### Survey of crystals that contain tin: densities of states near the Fermi level

This table gives calculated densities of states near the Fermi level for 9 crystals that contain tin. The method is LDA, and the program is FLEUR. The structures used here come from an earlier relaxation with PBE. The column of mean atomic masses is derived from the formulas rather than computed.

```
crystal   structure  mean atomic mass (u)  DOS within 0.2 eV of the Fermi level (states/eV per atom)
WSnO4        P4/mmm                 61.09                                                      0.634
CdSnO2       P4/mmm                 65.78                                                      0.138
LuPtSn        P-62m                162.92                                                      0.349
Pd5SnBi         R3m                122.83                                                      0.514
CoCuSn2        Pnnm                 89.97                                                      0.613
Pd5SnPb         R3m                122.57                                                      0.565
Cd2SnSe3     I4/mmm                 96.74                                                      0.210
Sn5C3         P-43m                 78.70                                                      0.241
HfSnSe4      P4/mmm                102.18                                                      0.613
```

Sorting by density of states near the Fermi level leaves the mean atomic mass without a recognisable pattern. The density of states near the Fermi level ranges from 0.138 states/eV per atom for CdSnO2 to 0.634 states/eV per atom for WSnO4.